### Calculated electron affinity and minimum direct gap of films that contain selenium

Below are HSE06 values of electron affinity and minimum direct gap for 8 films that contain selenium, all calculated with VASP. Crystal structures were taken from earlier PBE relaxations.

```
crystal          crystal structure    film  electron affinity (eV)  minimum direct gap (eV)
GeSnTeSe(11-20)                R3m  14.9 Å                   4.082                    0.898
InCuSeS(11-20)                 R3m   8.0 Å                   4.224                    1.221
PbSe(110)                rock salt  17.6 Å                   3.705                    1.354
Sn2SeS(100)                 Pmn2_1   4.1 Å                   3.883                    1.603
Zn5TeSe2S2(100)              I-4m2   8.1 Å                   3.384                    2.454
MgPbTeSe(11-20)                R3m   4.3 Å                   3.120                    2.884
Cd3SeS2(11-20)                P3m1   4.3 Å                   3.538                    2.975
Cd2SeS(11-20)                 P3m1   4.3 Å                   3.460                    3.173
```

InCuSeS(11-20) has the largest electron affinity (4.224 eV) and MgPbTeSe(11-20) the smallest electron affinity (3.120 eV). A larger minimum direct gap mostly goes with a smaller electron affinity, though not in every case. Compared with Zn5TeSe2S2(100), Cd3SeS2(11-20) has a larger minimum direct gap (2.975 eV versus 2.454 eV) and yet a larger electron affinity (3.538 eV versus 3.384 eV).